# Minimum direct gap, bulk modulus, transverse speed of sound and longitudinal speed of sound across crystals of two elements

We calculated the minimum direct gap, bulk modulus, transverse speed of sound and longitudinal speed of sound of 15 crystals of two elements with r2SCAN, using VASP, and collected the results in the table below.

```
crystal               minimum direct gap (eV)  bulk modulus (GPa)  transverse speed of sound (km/s)  longitudinal speed of sound (km/s)
CsAu (CsCl type)                          1.9               14.02                             1.072                                1.88
CaCl2 (Pbcn)                              6.3               31.94                             2.305                                4.64
SiC3 (P-4m2)                              2.2              288.36                             9.147                               14.08
MoO3 (ReO3 type)                          1.3              230.00                             5.286                                9.48
MgTe (rock salt)                          2.8               50.53                             2.669                                4.47
HfSe2 (Pca2_1)                            1.5               86.02                             2.245                                4.15
ScF3 (ReO3 type)                          7.5               93.78                             4.116                                7.69
HfO2 (P4_2/mnm)                           4.5              235.63                             3.462                                6.41
PtP2 (Pa-3)                               1.8              193.06                             3.805                                6.36
KF (rock salt)                            6.9               36.27                             2.678                                4.87
Ca2Si (antifluorite)                      0.8               39.16                             3.717                                6.20
SiGe7 (Amm2)                              0.5               69.11                             2.970                                5.15
GeO2 (Pa-3)                               1.8              281.91                             5.096                                8.76
FeSi (P2_13)                              0.4              244.98                             5.068                                8.47
PdS (P4_2/m)                              0.3              125.62                             2.322                                5.11
```

There is a clear tendency here. Where the transverse speed of sound is higher, the longitudinal speed of sound is usually higher too. The tendency does not hold for MgTe and CaCl2. With 2.669 km/s, MgTe has a higher transverse speed of sound than CaCl2 (2.305 km/s), while its longitudinal speed of sound, 4.47 km/s, is lower than that of CaCl2 (4.64 km/s).